**Computed surface energy, electron affinity and band gap of films that contain calcium**

Using the unnamed code and r2SCAN, the surface energy, electron affinity and band gap were calculated for 6 films that contain calcium. The results are tabulated below.

```
crystal,crystal structure,film,surface energy (J/m²),electron affinity (eV),band gap (eV)
CsCaBr3(10-10),P6_3/mmc,6.7 Å,0.09,1.36,5.06
CaZnO2(11-20),R-3m,8.0 Å,1.41,2.28,1.81
SrCaCu2P2(11-20),P-3m1,4.0 Å,1.05,2.42,1.08
CaMoO4(101),I4_1/a,4.7 Å,0.54,2.70,4.82
Sr2Ca2BiSbO(100),I4mm,4.8 Å,0.79,2.32,0.76
CaBr2(001),rutile,4.4 Å,0.25,2.22,5.49
```

The highest surface energy in the table belongs to CaZnO2(11-20) (1.41 J/m²), and the lowest to CsCaBr3(10-10) (0.09 J/m²). A larger band gap usually goes with a lower surface energy in this table. The trend does not hold for CaZnO2(11-20) and Sr2Ca2BiSbO(100). Although the band gap of CaZnO2(11-20) is larger (1.81 eV compared with 0.76 eV), its surface energy of 1.41 J/m² is higher than the 0.79 J/m² of Sr2Ca2BiSbO(100).